Volume per atom and density of crystals of three elements

This page collects the calculated volume per atom and density of 10 crystals of three elements, obtained with PBE in VASP. The mean atomic mass column is derived from the formula, not computed.

```
crystal    structure  mean atomic mass (u)  volume per atom (Å³)  density (g/cm³)
HfPbO3           R3m                    87                14.606             9.86
Mn3Cu3Sn2      P-3m1                    74                14.769             8.33
YIn5N6          C2/m                    62                13.343             7.75
Co5Si3Ge2     P4/mmm                    52                11.508             7.56
Ag3SbO4        P-43n                    64                15.972             6.62
HgCdSe2         P3m1                   118                30.388             6.43
ZrTiSe4         Cmmm                    76                25.009             5.03
TeSeO6          Pmma                    38                13.891             4.52
Ga2SeS        Pmn2_1                    63                25.444             4.09
Sc3BN4          Amm2                    25                11.278             3.71
```

- At 30.388 Å³, the volume per atom of HgCdSe2 is the largest in the table. At 11.278 Å³, that of Sc3BN4 is the smallest.
- On the whole, the mean atomic mass is higher where the volume per atom is larger.
- Ga2SeS goes against this: its volume per atom is larger than that of HfPbO3 (25.444 Å³ against 14.606 Å³), yet its mean atomic mass is lower (63 u against 87 u).
- The 4 crystals that contain selenium have a mean volume per atom of 23.683 Å³, the others one of 13.579 Å³.